This table collects ionisation energy and band gap for 10 films with (100) faces, each calculated with LDA in SIESTA 5.4.2.

\begin{tabular}{lrrrr}
\hline
crystal & crystal structure & film & ionisation energy (eV) & band gap (eV) \\
\hline
MgF2(100) & rutile & 13.9 Å & 9.397 & 6.39 \\
ZrHfO4(100) & Pmmn & 3.5 Å & 6.186 & 3.56 \\
GaInTe5(100) & I-4 & 11.9 Å & 5.280 & 0.79 \\
SnO2(100) & I4\_1/amd & 6.0 Å & 6.705 & 0.98 \\
Pb2SeS(100) & P4/nmm & 8.6 Å & 4.694 & 0.95 \\
Al2Ga2In2As3P3(100) & – & 8 Å, P at the surface & 5.264 & 1.07 \\
Al2Ga2In2Sb3As3(100) & – & 8 Å, Sb at the surface & 4.458 & 0.42 \\
CuBiSeO(100) & P4/nmm & 3.9 Å & 4.085 & 0.47 \\
TiO2(100) & rutile & 11.5 Å & 7.779 & 2.04 \\
GeSn(100) & Pmna & 8.6 Å, H-capped & 4.524 & 0.64 \\
\hline
\end{tabular}

The highest ionisation energy in the table belongs to MgF2(100), at 9.397 eV, and the lowest to CuBiSeO(100), at 4.085 eV. Crystals with a larger band gap mostly have a higher ionisation energy as well. The trend does not hold for ZrHfO4(100) and SnO2(100). Although the band gap of ZrHfO4(100) is larger (3.56 eV versus 0.98 eV), its ionisation energy is lower (6.186 eV versus 6.705 eV).